## Maximum zone-centre phonon frequency without LO shift and minimum optical phonon frequency of crystals of four elements

The table lists the calculated maximum zone-centre phonon frequency without LO shift and minimum optical phonon frequency of 15 crystals of four elements, obtained with PET-OMat-S in UPET.

| crystal | structure | max. phonon at Γ, no LO shift (cm⁻¹) | min. optical phonon at Γ (cm⁻¹) |
|---|---|---|---|
| Zn2Be2SeS3 | P3m1 | 587.2 | 50.43 |
| NbMo2CN2 | P-6m2 | 604.5 | 161.34 |
| Ge2Sb2Te3Se2 | Cm | 165.9 | −93.25 |
| Li2MgMnPd4 | R-3m | 374.1 | 77.30 |
| In2Co2AgAu | P-6m2 | 187.3 | −49.19 |
| InAgSeS | R3m | 210.5 | 62.28 |
| Zn3PtTeSe3 | P4/mmm | 168.2 | −44.49 |
| Hf3Al2W3C4 | P-3m1 | 660.0 | 45.25 |
| Ta2Nb2WGe5 | R-3m | 247.7 | 45.87 |
| NbCu3Se3S | R3m | 399.6 | 74.65 |
| Y3Sc2InN6 | Cm | 590.2 | 102.16 |
| SrVZnO4 | I4mm | 870.7 | −104.83 |
| ZrTi2NbSi4 | Pm | 430.4 | 158.91 |
| Y2ScInN4 | R3m | 578.0 | 85.68 |
| AlAuIr3B7 | Pm | 724.8 | 39.41 |

The table shows no clear relation between maximum zone-centre phonon frequency without LO shift and minimum optical phonon frequency. The mean minimum optical phonon frequency is 110.19 cm⁻¹ for the 4 crystals that contain niobium and 15.52 cm⁻¹ for the remainder. SrVZnO4 has the lowest minimum optical phonon frequency (−104.83 cm⁻¹), and NbMo2CN2 the highest (161.34 cm⁻¹).

In the table, negative phonon frequencies denote imaginary frequencies, which indicate that the structure is not stable in this form.